## Mean nearest-neighbour distance and surface energy, films that contain germanium

The table below holds mean nearest-neighbour distance and surface energy for 12 films that contain germanium. All values were calculated with SevenNet-0 using SevenNet 0.13.0.

\begin{tabular}{lrrrr}
\hline
crystal & crystal structure & film & mean nearest-neighbour distance (Å) & surface energy (J/m²) \\
\hline
GePbO4(010) & Cmmm & 3.4 Å & 1.976 & 0.93 \\
GeSnO4(010) & Cmmm & 13.1 Å & 1.956 & 0.92 \\
GeO2(010) & Pbcn & 10.8 Å & 1.855 & 1.17 \\
MoGeO4(010) & Cmmm & 13.4 Å & 1.914 & 0.66 \\
CrGe(001) & P2\_13 & 4.7 Å & 2.336 & 1.04 \\
NiPdSiGe(010) & P2\_1/m & 5.2 Å & 2.323 & 0.98 \\
Pt2SiGe(010) & P2\_1/m & 7.3 Å & 2.415 & 0.82 \\
NbGe2(001) & I4/mmm & 17.0 Å & 2.799 & 0.70 \\
PtGe2(010) & Pnnm & 9.3 Å & 2.501 & 0.79 \\
Ni2Ge(001) & Pnma & 3.6 Å & 2.375 & 1.57 \\
RuGe(001) & P2\_13 & 4.9 Å & 2.431 & 1.01 \\
TiGe2(100) & Fddd & 8.7 Å & 2.606 & 0.96 \\
\hline
\end{tabular}

NbGe2(001) has the largest mean nearest-neighbour distance in the table, 2.799 Å. GeO2(010) has the smallest, 1.855 Å. Mean nearest-neighbour distance versus surface energy: no discernible pattern.